The table below lists the Fermi velocity, formation energy and mean nearest-neighbour distance of 7 crystals that contain selenium, calculated with LDA in Quantum ESPRESSO.

```
crystal             mean Fermi velocity (×10⁵ m/s)  formation energy (eV/atom)  mean nearest-neighbour distance (Å)
Cd2SeS (P4/mmm)                               3.92                      -0.512                                 2.73
PtSeS (P3m1)                                  4.34                      -0.478                                 2.43
GaInSe2 (P4/mmm)                              8.25                      -0.404                                 2.79
ZnSe (rock salt)                              5.38                      -0.403                                 2.60
TiSeS (P3m1)                                  3.94                      -1.327                                 2.42
CuSe (rock salt)                              8.96                      -0.083                                 2.50
CuSe (zinc blende)                            5.76                      -0.103                                 2.31
```

The highest Fermi velocity in the table, 8.96 ×10⁵ m/s, is found for CuSe (rock salt). At the other end, Cd2SeS has the lowest Fermi velocity, 3.92 ×10⁵ m/s. On the whole, the higher the formation energy, the higher the Fermi velocity. Cd2SeS goes against the trend when set beside TiSeS. Its formation energy is higher, -0.512 eV/atom against -1.327 eV/atom, while its Fermi velocity is lower, 3.92 ×10⁵ m/s against 3.94 ×10⁵ m/s. GaInSe2 and ZnSe have nearly the same formation energy (-0.404 eV/atom and -0.403 eV/atom), but their Fermi velocity differs clearly: 8.25 ×10⁵ m/s against 5.38 ×10⁵ m/s.